### Computed density of states near the Fermi level, mean nearest-neighbour distance and elastic constant C11: crystals that contain lead

For 10 crystals that contain lead, density of states near the Fermi level, mean nearest-neighbour distance and elastic constant C11 were calculated with r2SCAN, using VASP 6.6.1.

| crystal | DOS within 0.2 eV of the Fermi level (states/eV per atom) | mean nearest-neighbour distance (Å) | C11 (GPa) |
|---|---|---|---|
| LaSnPb2 (P4/mmm) | 0.607 | 3.4599 | 76.84 |
| YPb3 (Cu3Au type) | 0.558 | 3.4375 | 59.25 |
| InPb (CsCl type) | 0.478 | 3.3494 | 35.34 |
| AgPb (CsCl type) | 0.332 | 3.1338 | 64.60 |
| AuPb (NiAs type) | 0.325 | 2.9120 | 80.16 |
| PtPb (NiAs type) | 0.471 | 2.8077 | 136.86 |
| IrPb (NiAs type) | 0.445 | 2.7823 | 174.41 |
| Si2Pb (P3m1) | 0.054 | 2.5171 | 112.36 |
| Si3Pb (P-4m2) | 0.046 | 2.4638 | 137.62 |
| Ti2Pb2O5 (P4/mmm) | 0.291 | 2.1363 | 291.68 |

Crystals with a higher elastic constant C11 mostly have a smaller mean nearest-neighbour distance. Compare LaSnPb2 and InPb: the elastic constant C11 is higher for LaSnPb2 (76.84 GPa, against 35.34 GPa), but the mean nearest-neighbour distance is larger (3.4599 Å, against 3.3494 Å). Ti2Pb2O5 has the highest elastic constant C11 in the table, 291.68 GPa, and InPb the lowest, 35.34 GPa.